**Films with (001) faces: density of states near the Fermi level, work function and surface energy**

The table lists the density of states near the Fermi level, work function and surface energy of 7 films with (001) faces, calculated with PBEsol in the unnamed plane-wave code.

```
crystal,crystal structure,film,DOS within 0.2 eV of the Fermi level (states/eV per atom),work function (eV),surface energy (J/m²)
Ni3Se4(001),C2/m,10.5 Å,0.67,5.19,1.0
VCr2As2I2(001),C2/m,6.1 Å,0.44,4.16,0.1
Nb(001),bcc,11.4 Å,1.20,3.62,2.7
PdSe2(001),Pa-3,6.3 Å,0.25,5.05,0.3
CoRh(001),C2/m,11.8 Å,1.40,4.94,2.6
Mn2Fe3(001),C2/m,8.8 Å,1.15,4.12,3.1
BeAu(001),P2_13,7.0 Å,0.31,4.92,1.4
```

The surface energy ranges from 0.1 J/m² for VCr2As2I2(001) to 3.1 J/m² for Mn2Fe3(001). There is a tendency for a higher surface energy to go with a higher density of states near the Fermi level. One counterexample is Mn2Fe3(001), whose surface energy of 3.1 J/m² is higher than that of CoRh(001) (2.6 J/m²), although its density of states near the Fermi level, 1.15 states/eV per atom, is lower than the 1.40 states/eV per atom of CoRh(001).